Survey of ionisation energy and electron affinity in sheets that contain selenium

We ran HSE06 calculations in VASP 6.6.1 for 14 sheets that contain selenium. The table gives the resulting ionisation energy and electron affinity for each of them. We took structures that had already been relaxed with PBE+D3(BJ).

| crystal | form | ionisation energy (eV) | electron affinity (eV) |
|---|---|---|---|
| ZrHf3Se4S4 | single layer | 6.311 | 4.9 |
| Ga2SeS | 2 layers | 6.096 | 3.5 |
| ZrSe2 | 2 layers | 5.975 | 5.0 |
| ZrHf3Se8 | 2 layers | 5.949 | 4.9 |
| W2SeS3 | 2 layers | 5.891 | 4.0 |
| Bi2Se3 | parallel, Se over a deeper Se | 5.880 | 5.0 |
| Bi2Se2S | 3 layers | 5.842 | 5.0 |
| MoSe2 | single layer | 5.735 | 3.6 |
| WSe2 | 3 layers | 5.251 | 3.7 |
| LiHf2CuSe5 | 2 layers | 5.169 | 4.1 |
| BiSbTe2Se | 2 layers | 5.119 | 4.4 |
| Sb4Te3Se3 | 2 layers | 5.054 | 4.5 |
| Sb4Te4SeS | 2 layers | 4.927 | 4.3 |
| Sb2Te2Se | 3 layers | 4.829 | 4.4 |

Across this set, knowing the ionisation energy of a crystal says little about its electron affinity.